**Calculated formation energy, mean nearest-neighbour distance, maximum zone-centre phonon frequency without LO shift and minimum optical phonon frequency of crystals that contain cobalt**

For 10 crystals that contain cobalt we ran SevenNet-0 calculations in SevenNet 0.13.0. The table shows the resulting formation energy, mean nearest-neighbour distance, maximum zone-centre phonon frequency without LO shift and minimum optical phonon frequency.

| crystal | formation energy (eV/atom) | mean nearest-neighbour distance (Å) | max. phonon at Γ, no LO shift (cm⁻¹) | min. optical phonon at Γ (cm⁻¹) |
|---|---|---|---|---|
| CoNiRu2 (P-6m2) | 0.14 | 2.5309 | 298 | 75.0 |
| Fe2CoPt (Cmmm) | −0.11 | 2.5792 | 216 | −56.1 |
| Fe2CoNi2Pt3 (Cmmm) | −0.11 | 2.5784 | 226 | 55.2 |
| ZrHfCo4Ni4 (Cmmm) | −0.12 | 2.4048 | 365 | −60.9 |
| CoAuSb4 (P2/m) | −0.17 | 2.5574 | 203 | 34.0 |
| Ta3Co3SiGe2 (P-6) | −0.47 | 2.4467 | 336 | 66.7 |
| Al3CoNi3Pt (Pm) | −0.63 | 2.4701 | 330 | 72.3 |
| CoNiMo2P2 (P-62m) | −0.64 | 2.2979 | 344 | −68.5 |
| Al2CoPt (P4/mmm) | −0.81 | 2.5381 | 347 | 45.6 |
| Ti2CoPtSi2 (P2_1/m) | −0.95 | 2.4194 | 379 | 80.3 |

- On the whole, a higher formation energy goes with a lower maximum zone-centre phonon frequency without LO shift in this table. Expect some exceptions.
- Compare CoNiRu2 with CoAuSb4: CoNiRu2 has a higher formation energy (0.14 eV/atom versus −0.17 eV/atom), and still its maximum zone-centre phonon frequency without LO shift of 298 cm⁻¹ is higher than the 203 cm⁻¹ of CoAuSb4.
- The highest formation energy in the table belongs to CoNiRu2 (0.14 eV/atom). The lowest formation energy belongs to Ti2CoPtSi2 (−0.95 eV/atom).

Phonon frequencies below zero in this table are imaginary frequencies written with a minus sign. Any such frequency means the structure cannot be stable in this form.